For 15 crystals that contain antimony we have calculated the density, volume per atom and formation energy with PBEsol, using the unnamed plane-wave code, and the results are collected in the following table. Only the mean atomic mass stands apart from the calculated values, because it is determined by the formula.

```
crystal	structure	density (g/cm³)	volume per atom (Å³)	formation energy (eV/atom)	mean atomic mass (u)
Bi7Sb	R3m	9.6	34.13	0.009	198
La4Pt4BiSb3	P-43m	10.1	26.09	-1.111	159
GaIn3Sb4	P-43m	5.7	33.05	-0.077	113
CdSnSbBr	Pmmn	6.6	27.33	-0.258	108
Mn2ZnHgSb4	P-3m1	8.4	21.38	0.057	108
Ge2BiSb3Te2Se6	Cm	6.1	28.07	-0.150	103
In6Sb2As3P	Cm	6.8	24.36	-0.015	99
Ga6In6Sb9AsP2	P1	5.5	29.41	-0.113	97
SrGeSb	R3	5.2	30.12	-0.447	94
Al5Ga2InSb4As4	P1	4.5	27.01	-0.054	73
Al2Ni12BiSb	Fmm2	9.5	11.92	-0.213	68
AlB5Sb6	P3m1	5.8	19.36	0.376	68
Al3GaSb2AsP	Pm	4.1	25.02	-0.257	63
Ba2InSbO6	R-3	7.1	14.14	-2.227	61
AlIn4SbN6	P3m1	6.3	15.09	-0.008	58
```

In the table, AlB5Sb6 has the highest formation energy and Ba2InSbO6 the lowest, with values of 0.376 eV/atom and -2.227 eV/atom respectively. In this table, the formation energy and the mean atomic mass show no clear relation to each other.